This table lists the surface energy, minimum direct gap, mean nearest-neighbour distance and ionisation energy of 6 films with (11-20) faces. All values were calculated with PBEsol+D3 in SIESTA 5.4.2.

```
crystal,crystal structure,film,surface energy (J/m²),minimum direct gap (eV),mean nearest-neighbour distance (Å),ionisation energy (eV)
CdTe(11-20),wurtzite,6.9 Å,0.4,2.094,2.77,5.38
GaInSb2(11-20),P3m1,9.1 Å,0.6,1.214,2.69,4.68
CdS(11-20),wurtzite,6.2 Å,0.7,2.253,2.47,5.99
MgZnSe2(11-20),R3m,6.1 Å,0.7,2.463,2.45,5.72
CdO(11-20),wurtzite,5.4 Å,1.2,0.948,2.14,5.82
MgGeN2(11-20),P3m1,9.6 Å,1.5,0.735,1.87,4.65
```

Across the table, a higher surface energy tends to go with a smaller mean nearest-neighbour distance. MgGeN2(11-20) has the highest surface energy in the table, at 1.5 J/m². The lowest surface energy belongs to CdTe(11-20), at 0.4 J/m².